**Results for films with (001) faces: work function and density of states near the Fermi level**

The table lists the work function and density of states near the Fermi level of 8 films with (001) faces, calculated with optB88-vdW in SIESTA 5.4.2. The geometries were taken from an earlier relaxation with PBE.

| crystal | crystal structure | film | work function (eV) | DOS within 0.2 eV of the Fermi level (states/eV per atom) |
|---|---|---|---|---|
| ReTe2(001) | Pa-3 | 13.1 Å | 4.688 | 0.6 |
| CoNiSiGe(001) | P2_1/m | 5.9 Å | 4.425 | 0.7 |
| GaAu(001) | Pnma | 12.9 Å | 4.375 | 0.3 |
| MoSiGe(001) | Cmcm | 9.3 Å | 4.280 | 0.6 |
| MnCrAlSb(001) | P2_1 | 9.9 Å | 4.200 | 0.8 |
| Cd2Ni3Sn2(001) | C2/m | 14.7 Å | 4.169 | 0.7 |
| W5Mo2(001) | C2/m | 5.3 Å | 3.496 | 1.1 |
| HfN(001) | rock salt | 15.9 Å | 2.281 | 0.3 |

For the crystals listed, the work function shows no clear dependence on the density of states near the Fermi level.